Listed here are 14 crystals that contain antimony with their elastic constant C33, transverse speed of sound and Poisson's ratio. I obtained every value from PET-OMat-S+D3(BJ) calculations run in UPET.

```
crystal      structure  C33 (GPa)  transverse speed of sound (km/s)  Poisson's ratio
B4Sb2AsP         I-42m     224.36                              4.28           0.1734
B2SbAs            P3m1     303.79                              4.11           0.1727
Al5Sb2P3         I-4m2      99.50                              3.24           0.2885
Al2GaSbP2         P3m1     139.36                              2.96           0.2940
Al2GaSbAs2        P3m1     124.83                              2.79           0.2669
Ga4InSbAs4         R3m     121.05                              2.42           0.2733
AlGa4Sb5           R3m     101.00                              2.37           0.2496
Ti2GaPt2Sb       I-42d     199.11                              2.36           0.3308
Hf2InPt2Sb       I-42d     222.58                              2.29           0.3016
Ga5InSb6          P3m1      98.38                              2.12           0.2804
Ga2InSb3        P6_3mc      96.16                              2.05           0.2799
Ga2InSb3          P3m1      88.76                              2.04           0.2836
AlGa2In3Sb6       P3m1      89.10                              1.94           0.3025
CsHgSb        P6_3/mmc      24.00                              1.43           0.2481
```

Crystals with a higher elastic constant C33 mostly have a higher transverse speed of sound as well. Hf2InPt2Sb goes against this. Its elastic constant C33 is higher than that of Al5Sb2P3 (222.58 GPa against 99.50 GPa), yet its transverse speed of sound is lower (2.29 km/s against 3.24 km/s). With elastic constant C33 values of 224.36 GPa and 222.58 GPa, B4Sb2AsP and Hf2InPt2Sb are almost equal in this respect, yet their transverse speed of sound differs clearly: 4.28 km/s against 2.29 km/s.

These results say nothing about whether each crystal can actually be made. Some of them exist only on paper.